Calculated longitudinal speed of sound and shear modulus of crystals that contain aluminium

Calculations with PET-OMAD-S+D3(BJ) in UPET gave the longitudinal speed of sound and shear modulus of 8 crystals that contain aluminium, which are collected in this table.

| crystal | structure | longitudinal speed of sound (km/s) | shear modulus (GPa) |
|---|---|---|---|
| NaAlSi2N4 | I-4 | 9.43 | 77.0 |
| YAl4GaN6 | Cm | 7.95 | 67.4 |
| Al2Ga4P3N3 | C222 | 6.93 | 65.1 |
| AlIn2P3 | P3m1 | 5.31 | 32.9 |
| AlIn3P4 | P-4m2 | 5.16 | 32.4 |
| AlGaInAs3 | Imm2 | 4.58 | 30.4 |
| Al2In3As5 | Imm2 | 4.44 | 27.5 |
| AlIn2Sb3 | C222_1 | 3.77 | 21.8 |

The highest shear modulus in the table, 77.0 GPa, was found for NaAlSi2N4. The lowest, 21.8 GPa, was found for AlIn2Sb3. The order of the crystals by shear modulus matched their order by longitudinal speed of sound without exception. A mean shear modulus of 29.0 GPa was found for the 5 crystals that contain indium, compared with 69.8 GPa for the remaining ones.